Crystals of space group P-43m that contain nitrogen: lattice parameter a, minimum direct gap and density

Below are lattice parameter a, minimum direct gap and density of 6 crystals of space group P-43m that contain nitrogen. None of the values is measured. They were computed in GPAW with LDA. Mean atomic mass comes from the chemical formula, not from the calculations.

```
crystal  a (Å)  minimum direct gap (eV)  mean atomic mass (u)  density (g/cm³)
CuBC4N4  5.309                     3.56                    18              2.0
ScB3N4   3.916                     3.53                    17              3.7
AlB3N4   3.793                     3.49                    14              3.5
InB3N4   3.962                     3.45                    25              5.4
GaAl3N4  4.393                     3.40                    26              4.0
Au4BrN   5.082                     1.02                   147             11.2
```

The minimum direct gap spans from 1.02 eV for Au4BrN to 3.56 eV for CuBC4N4. The trend is negative. A higher density usually comes with a smaller minimum direct gap. ScB3N4 goes against this trend. Its density is higher than that of AlB3N4, 3.7 g/cm³ against 3.5 g/cm³. Yet its minimum direct gap is larger, 3.53 eV against 3.49 eV.